# Defect formation energy and maximum gap near the Fermi level, point defects in crystals that contain iodine

Calculated defect formation energy and maximum gap near the Fermi level of 12 point defects in crystals that contain iodine. Method PBEsol, program Quantum ESPRESSO.

| crystal | crystal structure | defect | defect formation energy (eV) | max. gap near the Fermi level (eV) |
|---|---|---|---|---|
| Ca2MgCdI2N2 | Cmm2 | Mg-on-Cd antisite, cell of 32 atoms | -1.3 | 0.58 |
| CuI | zinc blende | Cu vacancy, cell of 31 atoms | -0.5 | 1.37 |
| BaSrPI | R3m | I interstitial, cell of 29 atoms | -0.1 | 0.67 |
| CsRbSnI6 | F-43m | Rb-on-Cs antisite, cell of 36 atoms | 0.3 | 1.90 |
| Tl3IBr2 | P-6m2 | O interstitial, cell of 25 atoms | 0.4 | 1.73 |
| InCuPI | I2_12_12_1 | Cu vacancy, cell of 31 atoms | 0.7 | 0.28 |
| NaI | rock salt | I vacancy, cell of 31 atoms | 0.9 | 3.01 |
| Na6ICl5 | Cmmm | Li interstitial, cell of 25 atoms | 1.7 | 4.30 |
| CrH12IN4Cl2 | C2/m | N-on-Cl antisite, cell of 40 atoms | 2.6 | 1.75 |
| Cu2AuI3 | P3m1 | I vacancy (site 3 of 6), cell of 35 atoms | 3.2 | 0.44 |
| Ba2SbI | P3m1 | Sb-on-I antisite, cell of 36 atoms | 3.9 | 1.21 |
| Li4PbSe2I2 | P4/mmm | Pb-on-Se antisite, cell of 36 atoms | 4.0 | 0.43 |

Maximum gap near the Fermi level ranges from 0.28 eV for the Cu vacancy in InCuPI to 4.30 eV for the Li interstitial in Na6ICl5. Between maximum gap near the Fermi level and defect formation energy there is no clear trend in these data.

Neutral defects only, with energies taken relative to the pure elements as the source and sink of atoms.